**Crystals that contain chromium: density, transverse speed of sound and shear modulus**

Using the unnamed code at the HSE06 level, we obtain the density, transverse speed of sound and shear modulus for 8 crystals that contain chromium. The table below summarizes them. We derive the mean atomic mass from the formula alone, not from the calculations.

```
crystal	structure	density (g/cm³)	mean atomic mass (u)	transverse speed of sound (km/s)	shear modulus (GPa)
Cr2N	P-31m	7.1	39	4.696	156
Cr2Al	I4/mmm	5.9	44	4.761	135
V2CrFe	Heusler	7.5	52	4.359	143
CrMoP2	P-3m1	6.7	52	5.050	171
CrMoP2	P-6m2	6.7	52	5.054	171
VCrNi8	P4/m	9.0	57	3.109	87
CrNi4	I4/m	9.1	57	3.164	91
TaCrN	P4/nmm	12.6	82	4.055	206
```

CrMoP2 (P-6m2) shows the highest transverse speed of sound in the table (5.054 km/s), while VCrNi8 shows the lowest (3.109 km/s). The transverse speed of sound and the density largely run against each other: where the transverse speed of sound is higher, the density is usually lower. Compare TaCrN with VCrNi8. The transverse speed of sound of TaCrN is higher (4.055 km/s against 3.109 km/s), while its density is higher (12.6 g/cm³ against 9.0 g/cm³).